This table holds calculated values of the maximum atomic spin moment and distance to the site's neighbours for 10 point defects in crystals that contain germanium. All calculations used PBE and were run in GPAW 26.7.0.

```json
[
  {"crystal": "MnNiGe", "crystal structure": "P6_3/mmc", "defect": "8.33% Au", "max. spin moment of an atom (μB)": 2.925, "mean distance to neighbours (Å)": 2.71},
  {"crystal": "In2Ge2O7", "crystal structure": "Fd-3m", "defect": "Mg-doped, cell of 44 atoms", "max. spin moment of an atom (μB)": 0.048, "mean distance to neighbours (Å)": 2.08},
  {"crystal": "Si3Ge3N8", "crystal structure": "R3", "defect": "O-doped, cell of 28 atoms", "max. spin moment of an atom (μB)": 0.189, "mean distance to neighbours (Å)": 1.93},
  {"crystal": "Si5GeN8", "crystal structure": "I-4", "defect": "C-doped, cell of 28 atoms", "max. spin moment of an atom (μB)": 0.229, "mean distance to neighbours (Å)": 1.85},
  {"crystal": "GeO2", "crystal structure": "P3_221", "defect": "11.1% In", "max. spin moment of an atom (μB)": 0.154, "mean distance to neighbours (Å)": 2.05},
  {"crystal": "SiGeO4", "crystal structure": "C2", "defect": "6.25% N", "max. spin moment of an atom (μB)": 0.278, "mean distance to neighbours (Å)": 1.72},
  {"crystal": "GeSnS2", "crystal structure": "–", "defect": "25% Al, sheet", "max. spin moment of an atom (μB)": 0.162, "mean distance to neighbours (Å)": 2.34},
  {"crystal": "Ca2Ge", "crystal structure": "I4/mmm", "defect": "K-doped, +1.5% biaxial strain in the (001) plane, cell of 24 atoms", "max. spin moment of an atom (μB)": 0.039, "mean distance to neighbours (Å)": 3.27},
  {"crystal": "CrGeTe3", "crystal structure": "–", "defect": "Fe-doped, sheet, cell of 30 atoms", "max. spin moment of an atom (μB)": 2.836, "mean distance to neighbours (Å)": 2.67},
  {"crystal": "Si2GeN4", "crystal structure": "P2_1/m", "defect": "6.25% C", "max. spin moment of an atom (μB)": 0.226, "mean distance to neighbours (Å)": 1.82}
]
```

No clear tendency links the distance to the site's neighbours to the maximum atomic spin moment in this table.